## Crystals of space group Amm2 that contain oxygen: net spin moment per atom and volume per atom

The table below lists the net spin moment per atom and volume per atom of 9 crystals of space group Amm2 that contain oxygen, all of which were calculated with PBE+U in VASP 6.6.1.

| crystal | net moment per atom (μB) | volume per atom (Å³) |
|---|---|---|
| CaV2PbO6 | 0.000 | 13.42 |
| V8Co2O15F5 | 0.500 | 10.86 |
| Na2Co2C3O9 | 0.000 | 13.51 |
| LiV6O15F | 0.000 | 12.40 |
| SrNi2PbO6 | 0.189 | 11.82 |
| V4Cr2O9F3 | 0.611 | 10.83 |
| BaNb5VO16 | 0.000 | 13.52 |
| Ca4ZrMn3O12 | 0.146 | 11.76 |
| SrCr2SnO6 | 0.554 | 11.90 |

At 13.52 Å³, the volume per atom of BaNb5VO16 is the largest in the table, whereas V4Cr2O9F3 has the smallest volume per atom, with 10.83 Å³. Crystals with a larger net spin moment per atom tend to have a smaller volume per atom, although this is a general tendency and not a strict rule. Not all crystals fit this pattern, as the case of SrCr2SnO6 and Ca4ZrMn3O12 shows: the net spin moment per atom of SrCr2SnO6 is larger (0.554 μB against 0.146 μB), while its volume per atom is larger (11.90 Å³ against 11.76 Å³). A mean volume per atom of 11.36 Å³ is found for the 3 crystals that contain fluorine, against 12.65 Å³ for all the others.